Here we report the minimum optical phonon frequency, density of states near the Fermi level and Fermi velocity for 7 crystals of space group R-3m, all calculated with vdW-DF-cx using SIESTA 5.4.2.

```
crystal	min. optical phonon at Γ (cm⁻¹)	DOS within 0.2 eV of the Fermi level (states/eV per atom)	mean Fermi velocity (×10⁵ m/s)
HfTaC2	127.0	0.3	7.473
Ca2O	129.2	0.4	2.324
Ca2P	155.1	0.6	3.164
Ca2N	173.9	0.3	4.878
HgPbTe2	49.3	0.3	6.052
GaInBi2	48.8	0.6	9.480
TaNbC2	104.8	0.3	7.424
```

As a rule, though not without exceptions, the minimum optical phonon frequency is lower where the Fermi velocity is higher. The tendency does not hold for HfTaC2 and HgPbTe2. Although HfTaC2 has a higher Fermi velocity (7.473 ×10⁵ m/s, against 6.052 ×10⁵ m/s for HgPbTe2), its minimum optical phonon frequency of 127.0 cm⁻¹ is higher than the 49.3 cm⁻¹ of HgPbTe2. Ca2N has the highest minimum optical phonon frequency in the table, at 173.9 cm⁻¹, and GaInBi2 has the lowest, at 48.8 cm⁻¹.